Crystals of two elements compared by density, mean nearest-neighbour distance and formation energy

We calculated the density, mean nearest-neighbour distance and formation energy of 11 crystals of two elements with TM. The calculations used VASP. The table gives the results. Unlike the other columns, the mean atomic mass needs no calculation. The formula gives it.

```
crystal	density (g/cm³)	mean nearest-neighbour distance (Å)	formation energy (eV/atom)	mean atomic mass (u)
Al2O3 (R-3c)	3.969	1.8595	-3.1531	20.4
Al5Ru (I4/mcm)	4.028	2.5487	-0.2647	39.3
ZnS (P6_3mc)	4.186	2.3206	-0.7755	48.7
Al5Ir (I4/mcm)	5.568	2.5536	-0.3890	54.5
CoNi (CsCl type)	9.130	2.4041	0.1505	58.8
Pd3Sn (Cu3Au type)	11.514	2.8161	-0.5943	109.5
PtMo3 (Pm-3n)	13.010	2.5619	-0.0941	120.7
AuSn4 (Ccce)	9.115	2.8525	-0.1599	134.4
IrRu (C2/m)	17.649	2.6623	-0.0335	146.6
BiSb (R3m)	8.554	3.0023	-0.0071	165.4
TaIr3 (Cu3Au type)	21.387	2.7500	-0.6835	189.4
```

The density is highest for TaIr3, at 21.387 g/cm³, and lowest for Al2O3, at 3.969 g/cm³. Crystals with a higher density tend to have a higher mean atomic mass. Compare Pd3Sn with BiSb. The density of Pd3Sn is higher, at 11.514 g/cm³ against 8.554 g/cm³. But its mean atomic mass is lower, at 109.5 u against 165.4 u. Although the atoms of BiSb are heavier on average, BiSb has the lower density. Its atoms occupy more space, 32.102 Å³ against 15.791 Å³ for Pd3Sn. This fully explains the difference. With similar densities of 9.130 g/cm³ and 9.115 g/cm³, CoNi and AuSn4 still differ in mean atomic mass, at 58.8 u and 134.4 u. The 3 crystals that contain aluminium have a mean density of 4.522 g/cm³. The others have a mean of 11.818 g/cm³.